### Crystals that contain antimony, calculated effective hole mass and band gap

We calculated effective hole mass and band gap for 11 crystals that contain antimony with rSCAN, using VASP. The table gives the results. The underlying structures come from a prior relaxation with PBEsol. The mean atomic mass is not a calculated result but follows from the formula.

| crystal | structure | hole mass (mₑ) | mean atomic mass (u) | band gap (eV) |
|---|---|---|---|---|
| AlGa7Sb8 | P-4m2 | 0.081 | 93 | 0.6 |
| Al3Ga4Sb7 | R3m | 0.110 | 87 | 0.7 |
| Al2Ga3Sb5 | Imm2 | 0.120 | 87 | 0.8 |
| AlIn2Sb2P | I-4m2 | 0.125 | 89 | 0.6 |
| Al3Ga3InSb7 | Cm | 0.126 | 90 | 0.9 |
| AlGa2Sb2P | I-4m2 | 0.151 | 73 | 0.7 |
| Rb2LuYMg8Sb8 | C2/m | 0.211 | 80 | 0.6 |
| Al8Sb4As3P | R3m | 0.227 | 60 | 0.8 |
| Al8Sb4AsP3 | R3m | 0.240 | 54 | 0.7 |
| LiSbS2 | P-3m1 | 0.680 | 48 | 1.3 |
| Cr2AlSbSe6 | R3 | 0.961 | 73 | 0.8 |

- Cr2AlSbSe6 has the largest effective hole mass in the table, 0.961 mₑ. The smallest effective hole mass, 0.081 mₑ, belongs to AlGa7Sb8.
- A larger effective hole mass generally goes with a lower mean atomic mass in this set.
- Against this tendency, Al3Ga3InSb7 has a larger effective hole mass than Al3Ga4Sb7 (0.126 mₑ against 0.110 mₑ) and still a higher mean atomic mass (90 u against 87 u).
- The tendency also fails for Cr2AlSbSe6 and Al8Sb4AsP3. With effective hole mass values of 0.961 mₑ and 0.240 mₑ, Cr2AlSbSe6 has the larger effective hole mass, yet its mean atomic mass, 73 u, is higher than that of Al8Sb4AsP3, 54 u.
- The 5 crystals that contain gallium have a mean effective hole mass of 0.118 mₑ, the others one of 0.407 mₑ.